## Calculated distance to the site's neighbours and substitution energy across point defects in crystals that contain arsenic

This table gives the distance to the site's neighbours and substitution energy of 11 point defects in crystals that contain arsenic. Every value was computed with PET-MAD-S 1.6 using UPET.

| crystal | crystal structure | defect | mean distance to neighbours (Å) | substitution energy (eV) |
|---|---|---|---|---|
| NbAs | WC type | Ta-doped, cell of 36 atoms | 2.6277 | 0.329 |
| Li4Zn4AsP3 | P-43m | Al-doped, cell of 24 atoms | 2.7587 | 0.230 |
| GaInAs2 | P3m1 | Ge-doped, −1.5% biaxial strain in the (0001) plane, cell of 36 atoms | 2.5042 | 0.950 |
| In2AsP | R3m | Pb-doped, +3% biaxial strain in the (0001) plane, cell of 28 atoms | 2.7253 | 1.027 |
| GaIn2Sb2As | P3m1 | Te-doped, cell of 36 atoms | 2.8470 | -0.338 |
| Ga3AsPN | P3m1 | Se-doped, cell of 24 atoms | 2.4796 | -0.061 |
| As2Se3 | – | Sb-doped, sheet, cell of 30 atoms | 2.7322 | 0.955 |
| Al2Ga4As5N | Pm | Ge-doped, cell of 24 atoms | 2.4189 | 0.882 |
| AlGaSbAs | R3m | Si-doped, cell of 28 atoms | 2.4000 | 0.660 |
| AlInAsP | Pm | Mg-doped, cell of 24 atoms | 2.5177 | -0.094 |
| Al2SbAs | R3m | Cd-doped, cell of 28 atoms | 2.7060 | 0.629 |

At 1.027 eV, the substitution energy of Pb-doped In2AsP is the highest listed. Te-doped GaIn2Sb2As sits at the other end with -0.338 eV. Between distance to the site's neighbours and substitution energy, the table shows no evident link. Close in distance to the site's neighbours, at 2.5042 Å and 2.5177 Å, the crystals Ge-doped GaInAs2 and Mg-doped AlInAsP still differ markedly in substitution energy, with 0.950 eV and -0.094 eV. Each defect is neutral, and its energy assumes atoms exchanged with the pure elements.